This table collects surface energy and minimum direct gap for 17 films that contain copper, each calculated with PBE in Quantum ESPRESSO.

| crystal | crystal structure | film | surface energy (J/m²) | minimum direct gap (eV) |
|---|---|---|---|---|
| LaCuSO(11-20) | P-6m2 | 8.0 Å | 0.168 | 1.94 |
| GaCuS2(110) | I-42d | 3.8 Å | 0.320 | 2.07 |
| RbCuTe(100) | P4/nmm | 11.8 Å | 0.125 | 0.58 |
| InCuTe2(11-20) | P3m1 | 8.8 Å | 0.215 | 0.26 |
| CuAgBr2(11-20) | P3m1 | 4.2 Å | 0.040 | 1.43 |
| LiCuO(110) | I4/mmm | 18.1 Å | 0.312 | 1.64 |
| CuAgS(010) | Cmcm | 10.3 Å | 0.272 | 0.91 |
| InCuO2(11-20) | R-3m | 6.7 Å | 0.792 | 0.29 |
| MgTiCu2O4(010) | C2/m | 4.6 Å | 1.080 | 0.25 |
| LiCuHBr(11-20) | R3m | 5.6 Å | 0.086 | 2.42 |
| CuBiSCl2(100) | Cmcm | 8.0 Å | 0.192 | 0.92 |
| CuBr(110) | zinc blende | 10.1 Å | 0.018 | 1.02 |
| CuCl(10-10) | wurtzite | 13.2 Å | -0.126 | 1.10 |
| Cu3AgO2(0001) | R-3m | 9.2 Å | 0.181 | 0.99 |
| AlCuSe2(110) | I-42d | 4.0 Å | 0.281 | 2.53 |
| LaCuSeO(100) | P4/nmm | 4.1 Å | 0.568 | 1.11 |
| AlInCu2Se4(11-20) | P-3m1 | 9.9 Å | 0.165 | 0.65 |

The surface energy is highest for MgTiCu2O4(010) and lowest for CuCl(10-10), at 1.080 J/m² and -0.126 J/m² respectively. Sorting the table by surface energy leaves the minimum direct gap without any clear pattern. Split by whether they contain oxygen, the crystals differ in mean surface energy: 0.517 J/m² for those 6, 0.144 J/m² for the others.